Crystals that contain cobalt and their density and Young's modulus

This section reports the density and Young's modulus of 10 crystals that contain cobalt. The values were computed at the PET-OMat-S level using UPET. The mean atomic mass is determined by the formula and does not depend on the calculations.

```
crystal               mean atomic mass (u)  density (g/cm³)  Young's modulus (GPa)
Co5Ir5Ru2 (P3m1)                    121.49           15.430                 325.98
CoIrW5Mo (Pmm2)                     158.29           17.119                 291.62
Al8CoNiRh2Ru4 (Cmmm)                 58.97            7.431                 258.15
TaNbCo4 (P-6m2)                      84.93           11.148                 253.92
Fe2CoNi2Pt5 (P4mm)                  126.34           15.424                 218.99
Fe3CoNi (Fmm2)                       57.03            8.312                 161.63
Co3NiRuSi10 (Cm)                     41.16            5.109                 143.93
CoPtSi4 (P4/mmm)                     61.06            7.034                 127.03
CoNiPdRuSi8 (R3m)                    45.82            5.306                  97.14
Mn2CoAuSb2 (R3m)                    101.55            8.769                  96.56
```

Crystals with a higher Young's modulus tend to have a higher density as well. The tendency does not hold for Co3NiRuSi10 and Mn2CoAuSb2: Co3NiRuSi10 has the higher Young's modulus, 143.93 GPa against 96.56 GPa, but a lower density, 5.109 g/cm³ against 8.769 g/cm³.